Hafnium vacancies: outward shift of the neighbours, maximum atomic spin moment and maximum gap near the Fermi level

The table lists the outward shift of the neighbours, maximum atomic spin moment and maximum gap near the Fermi level of 9 hafnium vacancies. All values were calculated with PBE in VASP 6.6.1.

```
crystal    crystal structure                                      defect  mean outward shift of neighbours (Å)  max. spin moment of an atom (μB)  max. gap near the Fermi level (eV)
Hf2VAlO8                 I-4  Hf vacancy (site 1 of 2), cell of 23 atoms                                  0.19                             0.592                                1.47
HfTiO4               P-42_1m                Hf vacancy, cell of 23 atoms                                  0.19                             0.736                                2.16
HfO2                  P2_1/c                Hf vacancy, cell of 23 atoms                                  0.18                             0.687                                3.70
HfSnO4                  Cmmm                Hf vacancy, cell of 23 atoms                                  0.16                             0.594                                2.30
Hf3GeO8                P-43m                Hf vacancy, cell of 23 atoms                                  0.15                             0.473                                4.14
HfSiO4                 F-43m                Hf vacancy, cell of 23 atoms                                  0.14                             0.675                                3.73
Zr3HfO8                P-4m2                Hf vacancy, cell of 47 atoms                                  0.12                             0.556                                3.38
ZrHfO4                 P-4m2                Hf vacancy, cell of 23 atoms                                  0.11                             0.576                                3.10
Sr2ZrHfO6             P4/mbm                Hf vacancy, cell of 39 atoms                                  0.08                             0.388                                3.60
```

The outward shift of the neighbours largely follows the maximum atomic spin moment. Crystals with a larger maximum atomic spin moment mostly show a larger outward shift of the neighbours. An exception is the Hf vacancy in HfSiO4. Its maximum atomic spin moment of 0.675 μB is larger than the 0.592 μB of the Hf vacancy in Hf2VAlO8. Its outward shift of the neighbours of 0.14 Å is smaller than the 0.19 Å of the Hf vacancy in Hf2VAlO8. The mean outward shift of the neighbours is 0.10 Å among the 3 crystals that contain zirconium and 0.17 Å among the remaining ones.